We calculate the density, c-axis lattice thermal conductivity at 300 K, effective electron mass and volume per atom of 12 crystals that contain lithium with PBEsol in Quantum ESPRESSO 7.5 and collect the values in the table below.

| crystal | structure | density (g/cm³) | c-axis lattice thermal conductivity at 300 K (W/(m K)) | electron mass (mₑ) | volume per atom (Å³) |
|---|---|---|---|---|---|
| LiPN2 | I-42d | 2.94 | 45.4 | 0.44 | 9.31 |
| LiAlO2 | P4_12_12 | 2.61 | 19.4 | 0.47 | 10.49 |
| LiGeBO4 | I-4 | 3.65 | 19.3 | 0.59 | 10.03 |
| Li2CN2 | I4/mmm | 1.54 | 12.7 | 0.74 | 11.63 |
| LiAlO2 | R-3m | 3.39 | 10.0 | 0.52 | 8.06 |
| Li2ZrN2 | P-3m1 | 4.44 | 7.4 | 0.71 | 9.97 |
| CaLi2GeO4 | I-42m | 3.68 | 4.8 | 0.47 | 10.76 |
| Li3P | P6_3/mmc | 1.50 | 3.1 | 0.29 | 14.35 |
| Li4NCl | R-3m | 1.73 | 2.6 | 0.42 | 12.32 |
| LiScS2 | R-3m | 2.79 | 2.4 | 0.52 | 17.25 |
| Li6NCl3 | P-3m1 | 1.94 | 1.7 | 0.47 | 13.90 |
| KLiTe | P4/nmm | 3.33 | 1.4 | 0.24 | 28.89 |

The c-axis lattice thermal conductivity at 300 K peaks at 45.4 W/(m K) for LiPN2 and bottoms out at 1.4 W/(m K) for KLiTe. Crystals with a higher c-axis lattice thermal conductivity at 300 K mostly have a smaller volume per atom. LiAlO2 (P4_12_12) breaks the pattern relative to LiAlO2 (R-3m). Its c-axis lattice thermal conductivity at 300 K is higher (19.4 W/(m K) against 10.0 W/(m K)), and still its volume per atom is larger (10.49 Å³ against 8.06 Å³).